# Calculated surface energy, band gap and electron affinity of films that contain arsenic

Table 1 lists the surface energy, band gap and electron affinity of 14 films that contain arsenic. I calculated all values with PBE in the unnamed plane-wave code.

```
crystal             crystal structure    film  surface energy (J/m²)  band gap (eV)  electron affinity (eV)
AlGaIn3As3N2(010)                  Cm   3.9 Å                   0.32            1.8                    3.65
Al2BiAs(11-20)                   P3m1   8.6 Å                   0.33            1.0                    3.67
Al5As3P2(11-20)                   R3m   4.0 Å                   0.61            2.1                    3.72
Ga3InSb2As2(11-20)               P3m1   4.3 Å                   0.27            1.5                    3.73
CdAs(001)                        Pbca   8.2 Å                   0.33            0.7                    3.86
InAs(110)                 zinc blende   8.8 Å                   0.44            0.8                    4.12
Al2Ga3AsP4(11-20)                 R3m   7.9 Å                   0.75            1.3                    4.16
In6SbAs2P3(10-10)                P31m  13.0 Å                   0.40            0.7                    4.20
Al2InAs3(010)                    Imm2  12.4 Å                   0.69            0.9                    4.22
GaIn4As5(010)                    Imm2  10.8 Å                   0.46            0.6                    4.30
GaIn3As4(11-20)                   R3m   6.5 Å                   0.48            0.5                    4.43
AlIn2As2N(100)                   Imm2   7.7 Å                   0.27            0.2                    4.63
Ga3As2P(100)                     Imm2   6.0 Å                   0.66            0.4                    4.74
GaAlAs2(100)                   Pmn2_1   6.1 Å                   0.68            0.4                    4.83
```

I find the largest electron affinity for GaAlAs2(100) (4.83 eV) and the smallest electron affinity for AlGaIn3As3N2(010) (3.65 eV). I observe a general tendency for the band gap to be smaller in crystals whose electron affinity is larger, with some exceptions.

This does not hold for Al2InAs3(010) and CdAs(001). Although Al2InAs3(010) has the larger electron affinity (4.22 eV against 3.86 eV), its band gap (0.9 eV) is larger than that of CdAs(001) (0.7 eV). I find a clear difference in band gap between AlGaIn3As3N2(010) and Al2BiAs(11-20), 1.8 eV against 1.0 eV, even though their electron affinities are close at 3.65 eV and 3.67 eV.